The table lists the calculated formation energy, lattice parameter b and lattice parameter c of 9 crystals of space group C222 that contain oxygen. All values were obtained with PBEsol in GPAW 26.7.0.

| crystal | formation energy (eV/atom) | b (Å) | c (Å) |
|---|---|---|---|
| SiC2O6 | −1.398 | 8.137 | 5.01 |
| Si2CO6 | −2.088 | 8.160 | 5.27 |
| Zr2HfSiO8 | −3.212 | 10.135 | 5.48 |
| ZrHf2TiO8 | −3.392 | 10.328 | 5.58 |
| Zr2HfSnO8 | −3.043 | 10.637 | 5.62 |
| TiSi2O6 | −2.829 | 9.455 | 5.84 |
| HfSi2O6 | −2.898 | 9.878 | 6.01 |
| Ti2GeO6 | −2.520 | 9.729 | 6.19 |
| Ti2SnO6 | −2.426 | 10.229 | 6.39 |

The lattice parameter b ranges from 8.137 Å for SiC2O6 to 10.637 Å for Zr2HfSnO8. Crystals with a higher formation energy tend to have a smaller lattice parameter b. The tendency does not hold for Ti2SnO6 compared with TiSi2O6. Although the formation energy of Ti2SnO6 is higher, at −2.426 eV/atom against −2.829 eV/atom, its lattice parameter b of 10.229 Å is larger than the 9.455 Å of TiSi2O6. For the 4 crystals that contain hafnium, the mean lattice parameter b is 10.245 Å. The remaining entries average 9.142 Å.